Below are the bulk modulus, lattice parameter a and elastic constant C11 of 12 crystals of space group P3m1 that contain nitrogen. Each value was computed with PET-MAD-S 1.6 in UPET.

| crystal | bulk modulus (GPa) | a (Å) | C11 (GPa) |
|---|---|---|---|
| ScAlIn4As5N | 65.4 | 4.1265 | 94 |
| In2BAs2N | 80.7 | 3.7087 | 113 |
| Sc2GaN3 | 126.5 | 3.4125 | 236 |
| Sc3Al2InN6 | 159.7 | 3.3778 | 249 |
| AlGa5P2N4 | 139.2 | 3.3615 | 221 |
| Y2ScAlGa4N8 | 151.3 | 3.3461 | 247 |
| AlGaIn2N4 | 164.6 | 3.3338 | 271 |
| HgGeN2 | 128.7 | 3.2658 | 169 |
| ScAl2GaN4 | 180.8 | 3.2169 | 318 |
| YScAlN3 | 188.6 | 3.1867 | 356 |
| Hf2TaNbN4 | 244.9 | 3.0303 | 493 |
| HfTi2MoN4 | 247.2 | 2.9482 | 508 |

As a rule, a higher bulk modulus goes with a higher elastic constant C11, though not in every case. AlGa5P2N4 and Sc2GaN3 run against this tendency. Although the bulk modulus of AlGa5P2N4 is higher, 139.2 GPa as against 126.5 GPa, its elastic constant C11 (221 GPa) is lower than that of Sc2GaN3 (236 GPa). The mean bulk modulus is 117.6 GPa for the 4 crystals that contain indium and 175.9 GPa for all others.

Calculations of this kind do not show whether all of these crystals can be made. Some of them exist only on paper.